Calculated mean nearest-neighbour distance and surface energy of films with (10-10) faces that contain nitrogen

The table lists the calculated mean nearest-neighbour distance and surface energy of 11 films with (10-10) faces that contain nitrogen. All values were obtained with PET-OMAD-S in UPET.

```
crystal         crystal structure    film  mean nearest-neighbour distance (Å)  surface energy (J/m²)
ZnGeN2(10-10)                R-3m   5.2 Å                                1.905                   1.42
MoN(10-10)               P6_3/mmc   7.4 Å                                2.099                   1.91
NbN(10-10)              NiAs type   7.7 Å                                2.143                   1.91
ZrTiN2(10-10)                R-3m   4.5 Å                                1.989                   2.96
Nb2SiN3(10-10)              P-3m1   5.0 Å                                1.913                   1.94
Nb2N(10-10)                 P-31m  18.2 Å                                2.116                   2.61
InN(10-10)               wurtzite   9.2 Å                                2.096                   1.32
TiMoN2(10-10)               P-3m1   9.9 Å                                2.078                   1.81
BN(10-10)                wurtzite  11.1 Å                                1.509                   2.28
AlN(10-10)               wurtzite   8.1 Å                                1.826                   2.23
Hf2CN(10-10)                P-3m1  10.9 Å                                2.236                   2.34
```

For the crystals in the table, the mean nearest-neighbour distance gives no clear indication of the surface energy. The mean nearest-neighbour distance ranges from 1.509 Å for BN(10-10) to 2.236 Å for Hf2CN(10-10). For MoN(10-10) and Nb2N(10-10), nearly identical mean nearest-neighbour distances (2.099 Å vs 2.116 Å) are accompanied by distinctly different surface energies (1.91 J/m² vs 2.61 J/m²).